Crystals that contain selenium: density and density of states near the Fermi level

Calculations with vdW-DF-C09, run in SIESTA 5.4.2, supply the density and density of states near the Fermi level of the 10 crystals that contain selenium in the table. We derive the mean atomic mass from the formula rather than from the calculations.

```
crystal	structure	density (g/cm³)	mean atomic mass (u)	DOS within 0.2 eV of the Fermi level (states/eV per atom)
VMoSe5	I4mm	3.6	77.39	0.70
GeSe2	rutile	5.2	76.86	0.56
NbSeS	R3m	5.7	67.98	0.92
Nb2TeSe2S	P3m1	6.2	83.90	1.07
Cu3Se2	P-42_1m	6.6	69.72	0.84
TaSe4	P4/mcc	7.4	99.37	0.26
BiSe	wurtzite	7.7	143.98	0.72
TiWTe2Se2	P-6m2	7.8	107.47	0.47
ReWSe2S2	P3m1	8.8	98.69	0.50
Pt2TeSe3	P3m1	9.6	125.78	0.56
```

On the whole, the density grows with the mean atomic mass: where the mean atomic mass is higher, the density is mostly higher too. Compare VMoSe5 with NbSeS: the mean atomic mass of VMoSe5, 77.39 u, exceeds that of NbSeS, 67.98 u, yet the density of VMoSe5, 3.6 g/cm³, is lower than the 5.7 g/cm³ of NbSeS. The volume per atom explains why VMoSe5 is less dense than NbSeS although its atoms are heavier: 35.47 Å³ for VMoSe5, against 19.92 Å³ for NbSeS. We also find the reverse behaviour for BiSe and ReWSe2S2: the mean atomic mass of BiSe (143.98 u) is higher than that of ReWSe2S2 (98.69 u), but the density of BiSe (7.7 g/cm³) is lower than that of ReWSe2S2 (8.8 g/cm³). The lower density of BiSe compared with ReWSe2S2 comes from a larger volume per atom: 30.95 Å³, against 18.58 Å³. This outweighs the heavier atoms of BiSe. The density ranges from 3.6 g/cm³ for VMoSe5 to 9.6 g/cm³ for Pt2TeSe3.